**Crystals of three elements: minimum direct gap and mean nearest-neighbour distance**

For 15 crystals of three elements, the minimum direct gap and mean nearest-neighbour distance were calculated with rev-vdW-DF2 in VASP. The values are given below.

```
crystal              minimum direct gap (eV)  mean nearest-neighbour distance (Å)
MgSnO2 (Aem2)                          1.787                                 2.06
PbIBr (P3m1)                           2.284                                 3.13
SnPbI4 (R-3m)                          1.865                                 3.23
HfSnSe4 (P-3m1)                        0.900                                 2.71
GePbO2 (Cmc2_1)                        1.782                                 2.00
Sn2TeSe (C2/m)                         0.328                                 2.85
TeH2O4 (P2_12_12_1)                    1.564                                 1.34
SnPbO2 (Pma2)                          1.862                                 2.17
AlB5N6 (P-62m)                         3.793                                 1.49
W4Se7S (Cm)                            1.325                                 2.50
AlBN2 (R32)                            1.715                                 1.56
NiPO3 (C2/m)                           0.955                                 1.67
Sc4CdTe7 (P-3m1)                       1.029                                 2.90
W4Se7S (P3m1)                          1.055                                 2.53
HfPtSe4 (P2_1/m)                       0.490                                 2.58
```

Sorting by the minimum direct gap gives no clear ordering of the mean nearest-neighbour distance. SnPbI4 (minimum direct gap 1.865 eV, mean nearest-neighbour distance 3.23 Å) and SnPbO2 (minimum direct gap 1.862 eV, mean nearest-neighbour distance 2.17 Å) match in the one property but not in the other.